## A table of films with (110) faces with their ionisation energy and band gap

We calculated the ionisation energy and band gap for 7 films with (110) faces with revPBE+D3(BJ) in CP2K 2026.2. The results are given in the table. The calculations started from structures that had been relaxed with PBE.

```
crystal	crystal structure	film	ionisation energy (eV)	band gap (eV)
KNaGeF6(110)	F-43m	5.9 Å	8.2	5.514
SnSiO4(110)	C222_1	5.3 Å	8.4	2.549
Na2Te(110)	antifluorite	15.5 Å	4.6	2.157
InAs(110)	zinc blende	10.9 Å	4.8	0.642
Sr3Ca6BiSb2P3(110)	–	9 Å, Sb at the surface	3.5	0.388
SrCa2BiP(110)	–	9 Å, Bi at the surface	3.5	0.266
Sr3Ca6BiAs2P3(110)	–	9 Å, As at the surface	3.3	0.234
```

In this set, the ionisation energy ranged from 3.3 eV for Sr3Ca6BiAs2P3(110) to 8.4 eV for SnSiO4(110). As a rule, though not without exceptions, the crystals with the higher ionisation energy were also those with the larger band gap. This did not hold for SnSiO4(110) and KNaGeF6(110). Although the ionisation energy was higher for SnSiO4(110) (8.4 eV) than for KNaGeF6(110) (8.2 eV), the band gap of SnSiO4(110) (2.549 eV) was smaller than that of KNaGeF6(110) (5.514 eV). For the 3 entries that contain calcium, the mean ionisation energy came to 3.4 eV, whereas the other entries gave 6.5 eV.